## Computed density of states near the Fermi level and mean nearest-neighbour distance, crystals that contain barium

Calculated density of states near the Fermi level and mean nearest-neighbour distance for 9 crystals that contain barium are tabulated here. Method: PBE, program: VASP 6.6.1.

```
crystal,structure,DOS within 0.2 eV of the Fermi level (states/eV per atom),mean nearest-neighbour distance (Å)
BaBiO3,cubic perovskite,0.17,2.39
Ba2TiNbO6,Fm-3m,0.22,2.20
Ba2NbFeO6,Pmm2,0.23,2.15
BaGa2B2,I4/mmm,0.46,2.47
BaHfSiCl,R3m,0.54,2.85
BaAlGe,P-6m2,0.55,2.89
Ba2N,R-3m,0.61,2.76
BaNa9,P-6m2,0.62,3.75
BaO2,fluorite,3.14,2.69
```

In most cases a higher density of states near the Fermi level comes with a larger mean nearest-neighbour distance. The comparison between BaO2 and BaAlGe breaks the pattern. The density of states near the Fermi level is 3.14 states/eV per atom for BaO2 and 0.55 states/eV per atom for BaAlGe, but the mean nearest-neighbour distance of BaO2, 2.69 Å, is smaller than the 2.89 Å found for BaAlGe. Ba2N (density of states near the Fermi level 0.61 states/eV per atom, mean nearest-neighbour distance 2.76 Å) and BaNa9 (density of states near the Fermi level 0.62 states/eV per atom, mean nearest-neighbour distance 3.75 Å) match in density of states near the Fermi level but not in mean nearest-neighbour distance. The mean nearest-neighbour distance spans 2.15 Å (Ba2NbFeO6) to 3.75 Å (BaNa9).